## Crystals that contain iodine: volume per atom and band gap

We consider here 21 crystals that contain iodine, whose volume per atom and band gap were computed with r2SCAN in VASP 6.6.1 and are listed in the table that follows.

```
crystal        structure  volume per atom (Å³)  band gap (eV)
BaPbPI              Pmm2                 47.93          0.243
Cs2LuAuI6         P4/mmm                 44.83          0.000
Cs2IBr            P4/mmm                 44.70          4.440
SrCaAsI             Pmm2                 44.67          1.048
CsRbSnI5Cl          Imm2                 43.56          0.640
Rb2AgI3            P-3m1                 41.54          2.942
Ga4I7               R-3m                 40.74          1.093
AgBiI4              Imma                 40.27          1.278
K2PtI6             Fm-3m                 39.77          0.529
AgI          zinc blende                 35.45          1.791
Cd2AsI               R3m                 34.07          0.157
AuTe2I              Pmma                 31.92          0.000
AgI                 Cmcm                 29.02          1.052
ScAs2S4I          P4/mmm                 27.33          0.000
CuI             wurtzite                 27.27          1.727
BaNa2IN           P4/mmm                 26.86          0.000
Cd4CI4            I4/mmm                 26.37          0.000
Zn2PI               P3m1                 26.16          1.239
Cu4I3Cl            P-43m                 25.20          1.356
Li3ICl2           I4/mmm                 20.51          5.391
MgHf4ZnI2N6       I4/mmm                 14.88          0.000
```

The volume per atom does not appear to follow the band gap in any consistent way here.